Calculated with PBEsol in CP2K 2026.2, the density of states near the Fermi level and degree of spin polarisation near the Fermi level of 12 crystals of two elements are collected in the table below. All geometries come from an earlier relaxation with PBE.

| crystal | structure | DOS within 0.2 eV of the Fermi level (states/eV per atom) | degree of spin polarisation (%) |
|---|---|---|---|
| CrSi2 | fluorite | 0.543 | 1.84 |
| Fe7Co | P2/m | 0.722 | 20.04 |
| MnPt3 | Cu3Au type | 0.798 | 23.96 |
| Co2Pd | CdI2 type | 0.879 | 61.47 |
| Fe5Pt3 | Cmmm | 0.891 | 55.06 |
| ScNi5 | P6/mmm | 0.971 | 33.75 |
| Co3Cu | P-6m2 | 1.015 | 67.68 |
| FeCo7 | P4/mmm | 1.025 | 70.38 |
| Fe5Mo3 | Im-3m | 1.032 | 46.36 |
| CoPt | P4/mmm | 1.133 | 65.78 |
| Ni3Pt | Cu3Au type | 1.557 | 72.55 |
| Ni2Pd | P6_3/mmc | 2.006 | 80.82 |

Degree of spin polarisation near the Fermi level ranges from 1.84 % for CrSi2 up to 80.82 % for Ni2Pd. By and large, density of states near the Fermi level increases along with degree of spin polarisation near the Fermi level across these crystals. Against the tendency, Co2Pd shows a higher degree of spin polarisation near the Fermi level than ScNi5 (61.47 % vs. 33.75 %), while its density of states near the Fermi level is lower (0.879 states/eV per atom vs. 0.971 states/eV per atom).